For 18 crystals with the fcc structure, the table gives the density and volume per atom. These are calculated values, obtained with PBEsol in the unnamed plane-wave code.

```
crystal  density (g/cm³)  volume per atom (Å³)
Ga                  6.50                 17.80
I                   6.62                 31.81
N                   3.22                  7.22
Lu                 10.66                 27.26
Mg                  1.78                 22.67
Se                  6.79                 19.31
Tl                 11.97                 28.35
Si                  3.33                 14.01
Na                  1.06                 36.13
H                   0.58                  2.90
Bi                 11.47                 30.25
As                  6.75                 18.45
Re                 21.16                 14.61
Cd                  8.88                 21.01
Cr                  7.54                 11.45
Ru                 12.54                 13.38
B                   3.08                  5.83
P                   3.69                 13.94
```

In this table, Na has the largest volume per atom, at 36.13 Å³, and H the smallest, at 2.90 Å³. In this table there is no clear relation between the density and the volume per atom. Mean atomic mass divided by volume per atom gives the density. In units of u and Å³ this has to be multiplied by 1.6605 to come out in g/cm³.